Crystals that contain nitrogen, computed minimum direct gaps

Calculations with r2SCAN in the unnamed code were carried out for 6 crystals that contain nitrogen. The table gives the resulting minimum direct gaps. The crystal structures were relaxed beforehand with HSE06+D3. The mean atomic mass is derived from the formula alone and does not come from the calculations.

| crystal | mean atomic mass (u) | minimum direct gap (eV) |
|---|---|---|
| H4CSN2 (Pnma) | 9.51 | 3.83 |
| AgCN (P6mm) | 44.63 | 3.23 |
| H2C8SNF3 (P-1) | 13.41 | 2.56 |
| AuCN (P6mm) | 74.33 | 2.23 |
| CuCN (P6mm) | 29.85 | 2.18 |
| H4C9N2O (C2/m) | 9.76 | 1.79 |

Comparing the mean atomic mass with the minimum direct gap across the table reveals no clear pattern. For CuCN 2.18 eV, AgCN 3.23 eV, AuCN 2.23 eV, which differ only by one element taken down its group, no uniform direction of change in the minimum direct gap is found.